## Computed band gap and volume per atom of crystals that contain zirconium

We calculated the band gap and volume per atom of 12 crystals that contain zirconium with MS-PBEl. The calculations were run in VASP 6.6.1, and the results are collected in the table below. The mean atomic mass is not a result of the calculations. It follows directly from the chemical formula.

| crystal | band gap (eV) | mean atomic mass (u) | volume per atom (Å³) |
|---|---|---|---|
| Zr2HfAlN (Cmcm) | 0.0 | 80.4 | 17.247 |
| ZrTiCN (R3m) | 0.0 | 41.3 | 11.271 |
| Zr3AlN (Cmcm) | 0.0 | 62.9 | 17.557 |
| ZrO2 (fluorite) | 3.7 | 41.1 | 11.134 |
| ZrSn3O8 (I-42m) | 2.0 | 47.9 | 11.697 |
| ZrHfN2 (P-6m2) | 0.0 | 74.4 | 11.803 |
| ZrTe (Pnma) | 0.0 | 109.4 | 24.356 |
| ZrTiNi2Ge2 (P-4m2) | 0.6 | 67.0 | 15.756 |
| Zr5HfAl2N2 (Amm2) | 0.0 | 71.7 | 17.401 |
| ZrNiGe (half-Heusler) | 0.7 | 74.2 | 16.693 |
| ZrHf2AlN (Cmc2_1) | 0.0 | 97.8 | 16.915 |
| Ba2ZrTiO6 (P4/mmm) | 2.1 | 51.0 | 14.091 |

- Of the crystals listed, ZrTe has the largest volume per atom, at 24.356 Å³, and ZrO2 has the smallest volume per atom, at 11.134 Å³.
- As a rule, crystals with a higher mean atomic mass also have a larger volume per atom, though the tendency is not strict.
- ZrHfN2 and Zr3AlN show an exception. The mean atomic mass is higher for ZrHfN2 (74.4 u, against 62.9 u for Zr3AlN), yet the volume per atom of ZrHfN2 is smaller: 11.803 Å³ against 17.557 Å³.
- For the 3 crystals that contain oxygen, the mean volume per atom comes to 12.307 Å³. The remaining crystals give a mean of 16.555 Å³.